Calculated Young's modulus, formation energy and elastic constant C44 of crystals of three elements

Below are 13 crystals of three elements with their Young's modulus, formation energy and elastic constant C44. The values come from calculations with optPBE-vdW, run in VASP.

```
crystal          structure  Young's modulus (GPa)  formation energy (eV/atom)  C44 (GPa)
BaSiO3    cubic perovskite                  300.3                       -2.71      205.8
InNi2Au             P4/mmm                  142.1                       -0.09       76.1
InAuPd2             P4/mmm                  130.8                       -0.41       65.0
SrAgO2              P4/mmm                  122.2                       -1.71       24.3
InAgO2                R-3m                   81.6                       -1.21       10.3
InCu2Au             P4/mmm                   73.5                       -0.03       46.3
ZnBeTe2               P3m1                   69.4                       -0.40       23.3
SnPb3O6                 R3                   60.7                       -1.37       24.9
InAg2Au             P4/mmm                   48.8                       -0.08       22.5
AlAuTe2              I-42d                   46.4                       -0.29       23.4
Sc2TeSe2               R3m                   45.5                       -1.54        9.6
SiSbTe3                R-3                   27.9                       -0.12        7.3
NaAlTe2              I-42d                   20.2                       -0.73       13.0
```

The Young's modulus is highest for BaSiO3 (300.3 GPa) and lowest for NaAlTe2 (20.2 GPa). The elastic constant C44 and the Young's modulus tend to rise together. A higher elastic constant C44 mostly goes with a higher Young's modulus. One exception is AlAuTe2. It has a higher elastic constant C44 than InAgO2 (23.4 GPa against 10.3 GPa), but a lower Young's modulus (46.4 GPa against 81.6 GPa). Among the crystals, 5 contain tellurium. On average, their Young's modulus is 41.9 GPa. The remaining crystals average 120.0 GPa.